I ran PET-MAD-S 1.6 calculations in UPET 0.3.1 on 20 crystals that contain cadmium, and the table below collects their formation energy, transverse speed of sound, shear modulus and elastic constant C12.

| crystal | formation energy (eV/atom) | transverse speed of sound (km/s) | shear modulus (GPa) | C12 (GPa) |
|---|---|---|---|---|
| Hf3CdN4 (Pm-3m) | -1.36 | 3.41 | 142.6 | 114.0 |
| Y3GaCdS7 (P6_3) | -1.80 | 2.79 | 33.9 | 29.8 |
| K2ZnCdP2 (P-6m2) | -0.52 | 2.77 | 25.9 | 37.1 |
| Mg4CdSe2S3 (R3m) | -1.42 | 2.43 | 18.5 | 44.4 |
| CdZnS2 (R3m) | -0.89 | 2.20 | 21.8 | 46.5 |
| GaCd2CuS4 (I-42m) | -0.76 | 2.19 | 22.2 | 56.5 |
| Be2Cd3Se4S (I-4m2) | -0.79 | 2.17 | 23.9 | 30.3 |
| Na2CdSi (F-43m) | -0.02 | 2.16 | 17.7 | 28.6 |
| YCd2Ge2 (P-3m1) | -0.37 | 2.15 | 30.3 | 37.4 |
| CdSe (rock salt) | -0.66 | 2.09 | 30.3 | 39.7 |
| Cd5TeSe2S2 (I4mm) | -0.62 | 2.01 | 26.3 | 42.6 |
| ZnCdPb2As4 (I-4) | -0.09 | 1.89 | 23.3 | 42.0 |
| Zn3Cd3Te5Se (P3m1) | -0.58 | 1.77 | 17.6 | 30.9 |
| Cd4TeSe2S (P3m1) | -0.71 | 1.69 | 15.4 | 37.8 |
| Cd5TeSe4 (I-4m2) | -0.72 | 1.68 | 15.6 | 26.3 |
| Mg3Cd3Te5Se (P3m1) | -0.86 | 1.57 | 11.6 | 30.4 |
| Cd5Te4Se (I-4) | -0.61 | 1.52 | 13.0 | 30.1 |
| Zn2Cd3HgTe6 (P3m1) | -0.50 | 1.50 | 13.5 | 31.4 |
| Rb2CdI2Cl2 (I4/mmm) | -1.70 | 1.38 | 7.6 | 10.0 |
| LaCd (CsCl type) | -0.37 | 1.23 | 10.5 | 45.6 |

I see a tendency for a higher shear modulus to go with a higher transverse speed of sound. It is not without exceptions. Compare CdSe with Mg4CdSe2S3: CdSe has the higher shear modulus (30.3 GPa versus 18.5 GPa), but a transverse speed of sound (2.09 km/s) that is lower than that of Mg4CdSe2S3 (2.43 km/s). Mean transverse speed of sound: 1.68 km/s for the 7 crystals that contain tellurium, 2.22 km/s for all others. For transverse speed of sound, the range runs from 1.23 km/s for LaCd up to 3.41 km/s for Hf3CdN4.